Runs in GPAW 26.7.0 with GLLB-SC gave the minimum direct gap and effective hole mass of the 6 sheets that contain germanium listed in the table. The crystal structures had been relaxed with r2SCAN before these calculations.

```
crystal     minimum direct gap (eV)  hole mass (mₑ)
Ge2SeS3                        0.84           0.370
ScGeBiSe4                      1.95           0.495
GeO                            4.81           2.466
GeSnBi4Te8                     0.70           0.468
ScGeBiTe4                      1.58           0.476
GeBiSbTe4                      1.55           0.547
```

- Crystals with a larger minimum direct gap mostly had a larger effective hole mass as well.
- Ge2SeS3 and GeSnBi4Te8 were one exception. Although Ge2SeS3 had the larger minimum direct gap (0.84 eV, against 0.70 eV for GeSnBi4Te8), its effective hole mass of 0.370 mₑ was smaller than the 0.468 mₑ of GeSnBi4Te8.
- GeO came out with the largest effective hole mass (2.466 mₑ), while Ge2SeS3 had the smallest effective hole mass (0.370 mₑ).